Computed minimum optical phonon frequency, lattice parameter a, Young's modulus and bulk modulus, crystals of space group Pmn2_1 that contain boron

Below are minimum optical phonon frequency, lattice parameter a, Young's modulus and bulk modulus for 9 crystals of space group Pmn2_1 that contain boron. All values come from MACE-MPA-0 calculations run in MACE 0.3.16.

| crystal | min. optical phonon at Γ (cm⁻¹) | a (Å) | Young's modulus (GPa) | bulk modulus (GPa) |
|---|---|---|---|---|
| CoPtB2 | 71 | 2.99 | 172 | 196.6 |
| SrMgB8 | 93 | 4.41 | 205 | 147.9 |
| Co2W2BP | 104 | 3.43 | 367 | 330.9 |
| Mn2SiB | 147 | 2.92 | 221 | 176.8 |
| CoNiB2 | 162 | 3.02 | 288 | 264.0 |
| ScNbB2 | 165 | 3.16 | 316 | 189.8 |
| MnCoB2 | 172 | 2.98 | 399 | 228.9 |
| FeCoB2 | 184 | 3.00 | 391 | 260.8 |
| MnFeB2 | 189 | 2.92 | 421 | 208.4 |

MnFeB2 has the highest Young's modulus in the table (421 GPa), and CoPtB2 has the lowest Young's modulus (172 GPa). For most crystals, the higher the Young's modulus, the higher the minimum optical phonon frequency. Compare Co2W2BP and CoNiB2. With 367 GPa, the Young's modulus of Co2W2BP is higher than the 288 GPa of CoNiB2, yet its minimum optical phonon frequency, 104 cm⁻¹, is lower than 162 cm⁻¹.